**Results for crystals that contain lead: density and volume per atom**

The table lists the density and volume per atom of 12 crystals that contain lead, calculated with PET-MAD-S 1.6 in UPET 0.3.1. The calculations do not produce the mean atomic mass. It comes directly from the chemical formula.

```
crystal            structure  mean atomic mass (u)  density (g/cm³)  volume per atom (Å³)
PdPb2                 I4/mcm                   174           12.236                  23.6
NbPb2                 P6_222                   169           12.107                  23.2
PbBi                    R-3m                   208           10.873                  31.8
GaPb                   I-4m2                   138            8.858                  26.0
TiNbPb2O6               Pmm2                    65            8.443                  12.8
Pb4Te2SeS             P4/mmm                   149            7.799                  31.8
BaTi2PbO6              Fm-3m                    54            7.166                  12.4
Hg3Pb2Te5              I-4m2                   165            6.861                  40.0
GePb3S4               P4/mmm                   103            6.741                  25.3
ZnPbS2                I4/mcm                    84            6.645                  21.0
TiPbSe3     cubic perovskite                    98            6.575                  24.8
HfTi2Pb3S9              Cmmm                    79            5.685                  23.1
```

In general, the volume per atom rises with the mean atomic mass, although not in every case. Counter to this tendency, the volume per atom of PdPb2 (23.6 Å³) is smaller than that of GaPb (26.0 Å³), even though the mean atomic mass of PdPb2 is higher (174 u vs 138 u). The volume per atom ranges from 12.4 Å³ for BaTi2PbO6 to 40.0 Å³ for Hg3Pb2Te5. For the 4 crystals that contain titanium, the mean volume per atom comes to 18.3 Å³. The remaining crystals average 27.8 Å³.